# Computed minimum direct gaps across crystals that contain aluminium

We calculated the minimum direct gaps for 11 crystals that contain aluminium using DD-RSH-CAM in VASP, and the results are gathered in the table. The geometries used here come from an earlier relaxation with HSE06, not with the method that produced the tabulated values. The mean atomic mass column is derived from the formula and is not a computed property.

| crystal | structure | minimum direct gap (eV) | mean atomic mass (u) |
|---|---|---|---|
| Al4C3 | R-3m | 3.050 | 20.6 |
| NbAlO4 | C2/m | 7.095 | 30.6 |
| LaLuAl2O6 | P-3m1 | 6.779 | 46.4 |
| AlAgS2 | P3m1 | 3.074 | 49.7 |
| AlAgS2 | I-42d | 3.699 | 49.7 |
| NbAlPb2O6 | Fm-3m | 4.868 | 63.0 |
| AlGaCu2Se4 | I-4 | 2.300 | 67.5 |
| AlInAs2 | P3m1 | 1.275 | 72.9 |
| AlAgSe2 | I-42d | 2.676 | 73.2 |
| Al5Sb3Te3 | Pmm2 | 1.573 | 80.3 |
| AlGaCu2Te4 | I-4 | 1.883 | 91.8 |

Of all entries, NbAlO4 has the largest minimum direct gap (7.095 eV) and AlInAs2 has the smallest minimum direct gap (1.275 eV). By and large, the mean atomic mass and the minimum direct gap move in opposite directions here: where the mean atomic mass is higher, the minimum direct gap is usually smaller. NbAlPb2O6 runs against this trend. Its mean atomic mass is higher than that of Al4C3 (63.0 u against 20.6 u), yet its minimum direct gap is larger (4.868 eV against 3.050 eV). A further case is AlGaCu2Te4 compared with AlInAs2: AlGaCu2Te4 has a higher mean atomic mass, 91.8 u against 72.9 u, but a minimum direct gap that is larger, 1.883 eV against 1.275 eV. The 3 crystals that contain oxygen have a mean minimum direct gap of 6.247 eV. The others average 2.441 eV.